The table lists the mean nearest-neighbour distance, elastic constant C13, Poisson's ratio and elastic constant C11 of 13 crystals that contain bismuth, calculated with SevenNet-0 in SevenNet 0.13.0.

| crystal | structure | mean nearest-neighbour distance (Å) | C13 (GPa) | Poisson's ratio | C11 (GPa) |
|---|---|---|---|---|---|
| NaBiTeSe | R3m | 3.0657 | 20.2 | 0.311 | 51 |
| KNaBi2O6 | R3 | 2.2245 | 21.7 | 0.306 | 118 |
| ScAlBi2O6 | R3 | 2.0338 | 46.1 | 0.288 | 207 |
| GaInBi2O6 | R3 | 2.1247 | 47.3 | 0.326 | 185 |
| Sr2ScBiO6 | P4/mmm | 2.2275 | 52.0 | 0.304 | 245 |
| Th2BiPTe2 | P-4m2 | 3.1702 | 55.4 | 0.363 | 91 |
| LiBiO3 | R-3c | 1.9738 | 66.4 | 0.278 | 178 |
| LuPtBi | P4_2/mmc | 2.9132 | 80.8 | 0.395 | 109 |
| MgBi2O6 | P-42_1m | 2.1115 | 83.5 | 0.325 | 136 |
| Al2RuBiO6 | R3 | 1.9525 | 87.3 | 0.316 | 253 |
| LaSc2BiO6 | P-3m1 | 2.1511 | 105.0 | 0.338 | 212 |
| LiGe2BiO6 | P4/mmm | 2.0374 | 124.3 | 0.271 | 274 |
| NbSi2BiO8 | I-4m2 | 1.7512 | 139.1 | 0.367 | 305 |

Crystals with a larger mean nearest-neighbour distance tend to have a lower elastic constant C11. One departure from this trend concerns Sr2ScBiO6 and LiBiO3. Although the mean nearest-neighbour distance of Sr2ScBiO6 is larger (2.2275 Å versus 1.9738 Å), its elastic constant C11 is higher (245 GPa versus 178 GPa). With a mean nearest-neighbour distance of 2.2245 Å, KNaBi2O6 nearly matches Sr2ScBiO6 at 2.2275 Å, yet the elastic constant C11 differs markedly, 118 GPa against 245 GPa. These calculations say nothing about whether each crystal can be made. Some of them exist only on paper.